**Table of bulk modulus, volume per atom and estimated Vickers hardness for crystals with the zinc-blende structure**

For 6 crystals with the zinc-blende structure, the bulk modulus, volume per atom and estimated Vickers hardness were calculated with AM05, using SIESTA, and the results are collected in the following table.

| crystal | bulk modulus (GPa) | volume per atom (Å³) | estimated Vickers hardness (GPa) |
|---|---|---|---|
| InSb | 41.73 | 35.4 | 3.23 |
| InAs | 53.25 | 28.9 | 4.00 |
| InP | 64.03 | 25.9 | 4.93 |
| AlP | 83.69 | 20.7 | 6.96 |
| GaP | 83.04 | 20.5 | 8.15 |
| InN | 123.39 | 15.9 | 7.41 |

In general, a higher bulk modulus goes together with a smaller volume per atom. An exception is AlP. Its bulk modulus of 83.69 GPa exceeds the 83.04 GPa of GaP, but its volume per atom, 20.7 Å³, is larger than that of GaP, 20.5 Å³. Consider the series AlP 83.69 GPa, GaP 83.04 GPa, InP 64.03 GPa. Only one element differs from step to step, each time the next one down its group, and the bulk modulus becomes smaller at each step. The bulk modulus ranges from 41.73 GPa for InSb to 123.39 GPa for InN.